The values below are calculated with PBE in VASP 6.6.1 and cover the formation energy and maximum atomic spin moment of 9 crystals of space group P6_3/mcm. The mean atomic mass follows from the formula alone and is not a result of the calculations.

| crystal | mean atomic mass (u) | formation energy (eV/atom) | max. spin moment of an atom (μB) |
|---|---|---|---|
| Hf2Mn3CuBi3 | 134.70 | 0.228 | 3.5 |
| Mn5Sn3 | 78.85 | 0.181 | 3.4 |
| Zr3V2HgPb3 | 133.08 | 0.066 | 0.8 |
| Mn5Ga3 | 60.48 | -0.017 | 3.2 |
| Hf3V2Sn3 | 124.19 | -0.253 | 0.0 |
| Zr5Al3Co | 66.22 | -0.353 | 0.0 |
| Li8NiSb3 | 39.96 | -0.442 | 0.4 |
| Zr3Fe2Sb3P | 86.85 | -0.446 | 2.6 |
| La5NiPb3 | 152.76 | -0.547 | 0.0 |

The formation energy and the maximum atomic spin moment follow a common tendency, with a higher formation energy generally going with a larger maximum atomic spin moment. Compared with Zr3Fe2Sb3P, Hf3V2Sn3 has a higher formation energy (-0.253 eV/atom against -0.446 eV/atom) but a smaller maximum atomic spin moment (0.0 μB against 2.6 μB), contrary to the trend.

For the 3 crystals that contain manganese, we find a mean maximum atomic spin moment of 3.4 μB. The remaining crystals average 0.6 μB. Close agreement in formation energy, -0.442 eV/atom for Li8NiSb3 and -0.446 eV/atom for Zr3Fe2Sb3P, comes with a clear difference in maximum atomic spin moment, 0.4 μB and 2.6 μB.